Formation energy and mean nearest-neighbour distance of crystals of space group P-3m1

For 7 crystals of space group P-3m1, formation energy and mean nearest-neighbour distance were computed using PET-OMAD-S in UPET 0.3.1, and the results are collected below. The mean atomic mass is not a calculated result. It follows directly from the formula.

| crystal | mean atomic mass (u) | formation energy (eV/atom) | mean nearest-neighbour distance (Å) |
|---|---|---|---|
| HgPb2SeS2 | 126.3 | −0.3697 | 2.869 |
| LiSbTe2 | 96.0 | −0.4296 | 2.989 |
| Ba2TiNbSe6 | 88.9 | −1.4254 | 2.747 |
| ZrHfTiN3 | 59.9 | −1.9346 | 2.191 |
| Al3Pd2 | 58.8 | −0.7848 | 2.526 |
| ZrCu2P2 | 56.1 | −0.7313 | 2.351 |
| Nb2SiN3 | 42.7 | −0.9169 | 2.048 |

The mean nearest-neighbour distance ranges from 2.048 Å for Nb2SiN3 to 2.989 Å for LiSbTe2. Broadly, where the mean atomic mass is higher, the mean nearest-neighbour distance is larger too. Not every pair fits. HgPb2SeS2 has 126.3 u for the mean atomic mass and LiSbTe2 has 96.0 u, but the mean nearest-neighbour distance of HgPb2SeS2 (2.869 Å) is smaller than that of LiSbTe2 (2.989 Å).